The values in the following table, the volume per atom and shear modulus of 10 crystals that contain titanium, were obtained from SevenNet-0 calculations in SevenNet.

| crystal | structure | volume per atom (Å³) | shear modulus (GPa) |
|---|---|---|---|
| ZrHfTiNi3Sn3 | Cm | 18.72 | 33.0 |
| TiMo | Cmmm | 16.05 | 35.5 |
| TiSnPb2O6 | P4mm | 14.92 | 30.2 |
| Ba4ZrHfTi2O12 | I4/mmm | 14.11 | 95.0 |
| ZrTiMn2O6 | R3 | 11.92 | 42.9 |
| TiTaNbO6 | C2/m | 11.81 | 70.2 |
| Hf2TiWC4 | C2/m | 11.39 | 114.0 |
| TiTaCr2C2 | P4mm | 10.96 | 80.4 |
| TiTaNbN3 | Amm2 | 10.72 | 146.0 |
| Ti4CN3 | C2/m | 9.72 | 153.8 |

On the whole, the shear modulus is lower where the volume per atom is larger, although the rule is not strict. Ba4ZrHfTi2O12 and TiTaNbO6 provide a counterexample. The volume per atom of Ba4ZrHfTi2O12 is larger (14.11 Å³ against 11.81 Å³), but the shear modulus of Ba4ZrHfTi2O12 is higher (95.0 GPa against 70.2 GPa). The 3 crystals that contain carbon have a mean volume per atom of 10.69 Å³, against 14.04 Å³ for the others.